Values of mean nearest-neighbour distance, formation energy and density for 10 crystals that contain sulfur are given below. They were computed with UPET 0.3.1 using PET-OMat-S. Mean atomic masses are obtained from the formulas and are independent of the calculations.

\begin{tabular}{lrrrrr}
\hline
crystal & structure & mean atomic mass (u) & mean nearest-neighbour distance (Å) & formation energy (eV/atom) & density (g/cm³) \\
\hline
MgCu2SiS4 & Pmn2\_1 & 38.47 & 2.23 & -0.7139 & 3.4 \\
LiVS2 & C2/m & 30.50 & 2.43 & -1.1028 & 3.4 \\
MgZn3S4 & P3m1 & 43.59 & 2.37 & -0.9605 & 3.5 \\
Cd6PbS7 & R3m & 79.01 & 2.59 & -0.5975 & 4.8 \\
LiBiS2 & Amm2 & 70.01 & 2.60 & -0.6165 & 5.1 \\
ZrHfS4 & P-4m2 & 66.33 & 2.52 & -1.3277 & 5.3 \\
SnPbSeS & R3m & 109.24 & 2.97 & -0.4897 & 6.6 \\
Cd5Te4S & I4/mmm & 110.45 & 2.88 & -0.3016 & 6.7 \\
Hg5Te4S & I4/mmm & 154.54 & 2.89 & 0.0247 & 9.2 \\
Ir2CS & P6\_3/mmc & 107.13 & 2.27 & 0.6899 & 13.4 \\
\hline
\end{tabular}

Mean nearest-neighbour distance ranges from 2.23 Å for MgCu2SiS4 to 2.97 Å for SnPbSeS. A higher mean atomic mass mostly goes with a larger mean nearest-neighbour distance.

Ir2CS departs from the tendency relative to ZrHfS4: mean atomic mass 107.13 u against 66.33 u, mean nearest-neighbour distance 2.27 Å against 2.52 Å. Its mean nearest-neighbour distance is thus smaller although its mean atomic mass is higher. Similar mean atomic mass does not imply similar mean nearest-neighbour distance: SnPbSeS has 109.24 u and 2.97 Å, Ir2CS has 107.13 u and 2.27 Å.